The ionisation energy, band gap and electron affinity of films with (11-20) faces

For 9 films with (11-20) faces, the table gives the ionisation energy, band gap and electron affinity. The values come from calculations with HSE06@PBE, carried out in GPAW 26.7.0. The calculations start from structures relaxed with another method, PBE.

```
crystal           crystal structure    film  ionisation energy (eV)  band gap (eV)  electron affinity (eV)
LiTaO3(11-20)                   R-3  10.5 Å                   8.248          5.894                     2.4
AlBN2(11-20)                    R3m   4.3 Å                   5.741          2.433                     3.3
ZnS(11-20)                   P6_3mc   7.7 Å                   7.022          3.691                     3.3
GaAlN2(11-20)                   R3m   9.5 Å                   6.561          3.187                     3.4
AlInP2(11-20)                   R3m   4.0 Å                   6.205          2.804                     3.4
AlGaIn2P4(11-20)               P3m1   6.1 Å                   6.012          1.849                     4.2
BP(11-20)                  wurtzite  11.2 Å                   5.773          1.605                     4.2
GaP(11-20)                 wurtzite   5.8 Å                   6.112          1.818                     4.3
SiSnC2(11-20)                   R3m   5.0 Å                   5.199          0.786                     4.4
```

Among these crystals, LiTaO3(11-20) reaches the largest band gap. The crystal with the smallest band gap is SiSnC2(11-20). Crystals with a larger band gap tend to have a smaller electron affinity. GaAlN2(11-20) and AlBN2(11-20) form an exception. The band gap of GaAlN2(11-20) (3.187 eV) is larger than that of AlBN2(11-20) (2.433 eV). Even so, the electron affinity of GaAlN2(11-20) (3.4 eV) is larger than that of AlBN2(11-20) (3.3 eV).